# Elastic constant C12, Young's modulus, mean nearest-neighbour distance and elastic constant C44, crystals that contain aluminium

Listed below are 11 crystals that contain aluminium. Their elastic constant C12, Young's modulus, mean nearest-neighbour distance and elastic constant C44 were calculated in UPET 0.3.1 with PET-OMat-S.

```
crystal	structure	C12 (GPa)	Young's modulus (GPa)	mean nearest-neighbour distance (Å)	C44 (GPa)
Al3BN4	P-43m	143.81	394	1.747	212.2
Hf6AlSiC4	P-6m2	90.76	283	2.375	116.7
AlIn3N4	P-43m	106.35	179	2.026	97.2
Al6AsN5	P31m	110.22	229	1.952	88.2
Al4Ni3Pt	R3	104.91	207	2.439	86.6
ZrHfAl2Pd2	P-62m	89.28	127	2.691	78.6
Al3GaIn2N6	P3m1	97.42	221	1.949	74.6
AlGa2PN2	P3m1	64.44	168	2.005	61.3
LiAl2HgPd4	R-3m	101.14	77	2.597	38.6
AlIn2BAs4	P3m1	42.91	72	2.416	26.9
Al7Ag	Fm-3m	61.11	59	2.865	22.4
```

- The largest mean nearest-neighbour distance belongs to Al7Ag at 2.865 Å, the smallest mean nearest-neighbour distance to Al3BN4 at 1.747 Å.
- On the whole, the higher the Young's modulus, the smaller the mean nearest-neighbour distance.
- Against the trend, Hf6AlSiC4 has a higher Young's modulus than Al3GaIn2N6, 283 GPa against 221 GPa, while its mean nearest-neighbour distance of 2.375 Å is larger than the 1.949 Å of Al3GaIn2N6.

Whether each of these crystals can be made is not shown by such calculations, and some are known only on paper.